The table below lists the formation energy and maximum atomic spin moment of 15 crystals that contain tin, all calculated with PBE+U in VASP 6.6.1.

| crystal | formation energy (eV/atom) | max. spin moment of an atom (μB) |
|---|---|---|
| FeSn3O2F10 (C2/m) | -2.533 | 4.39 |
| V4Sn2O9F2 (C2/m) | -2.347 | 1.13 |
| CaCrSnO5 (C2/c) | -2.311 | 2.22 |
| SrCoSn2O6 (C2/c) | -2.145 | 2.71 |
| Na2Cr3SnO8 (P6_3mc) | -2.098 | 2.81 |
| Mn4Sn2Sb2O13 (P1) | -1.926 | 4.62 |
| Mn3NiSn2O8 (Imma) | -1.877 | 4.60 |
| BaEuSnS4 (P2_1/c) | -1.688 | 6.74 |
| MnFe3SnO7 (P6_3) | -1.647 | 3.73 |
| EuPd2Sn2 (P4/nmm) | -0.708 | 6.73 |
| Gd4Ni2Sn5 (C2/m) | -0.647 | 6.95 |
| Li4Eu4GaSn3 (P6_3mc) | -0.449 | 6.77 |
| EuIn2IrSn2 (Cmcm) | -0.421 | 6.74 |
| Eu5Al5Sn (P-6m2) | -0.393 | 6.76 |
| GdIn2Ru4Sn4 (I-42m) | -0.161 | 6.93 |

There is a general tendency for the formation energy to increase along with the maximum atomic spin moment, with some departures from it. A case that does not fit is the comparison of FeSn3O2F10 (maximum atomic spin moment 4.39 μB, formation energy -2.533 eV/atom) with SrCoSn2O6 (maximum atomic spin moment 2.71 μB, formation energy -2.145 eV/atom), where the larger maximum atomic spin moment is accompanied by a lower formation energy.

A second departure is seen for Mn4Sn2Sb2O13 relative to MnFe3SnO7: the maximum atomic spin moment of Mn4Sn2Sb2O13 is larger, 4.62 μB versus 3.73 μB, whereas its formation energy is lower, -1.926 eV/atom versus -1.647 eV/atom. For BaEuSnS4 the maximum atomic spin moment is 6.74 μB and the formation energy -1.688 eV/atom. For EuPd2Sn2 the values are 6.73 μB and -0.708 eV/atom, so only the formation energy differs appreciably.